For 8 single layers, the electron affinity, ionisation energy and band gap were calculated with HSE06, using VASP, and are given below. The calculations used structures previously relaxed with PBEsol.

| crystal | electron affinity (eV) | ionisation energy (eV) | band gap (eV) |
|---|---|---|---|
| ZrHfSe2S2 | 5.1 | 6.24 | 1.16 |
| NbSI2 | 4.6 | 5.87 | 1.29 |
| ZrTiSnS6 | 5.3 | 6.89 | 1.59 |
| NbReW2S8 | 4.3 | 5.91 | 1.62 |
| ZrSnN2Cl2 | 5.3 | 7.81 | 2.52 |
| GeBr2 | 3.8 | 6.93 | 3.15 |
| MgI2 | 2.4 | 7.04 | 4.62 |
| CaCdCl4 | 3.3 | 8.95 | 5.67 |

In most cases, a higher ionisation energy went with a larger band gap. One counterexample was ZrHfSe2S2, whose ionisation energy of 6.24 eV was higher than that of NbSI2, at 5.87 eV. Its band gap, 1.16 eV, was nevertheless smaller than the 1.29 eV found for NbSI2. The calculated band gap was largest for CaCdCl4 (5.67 eV) and smallest for ZrHfSe2S2 (1.16 eV).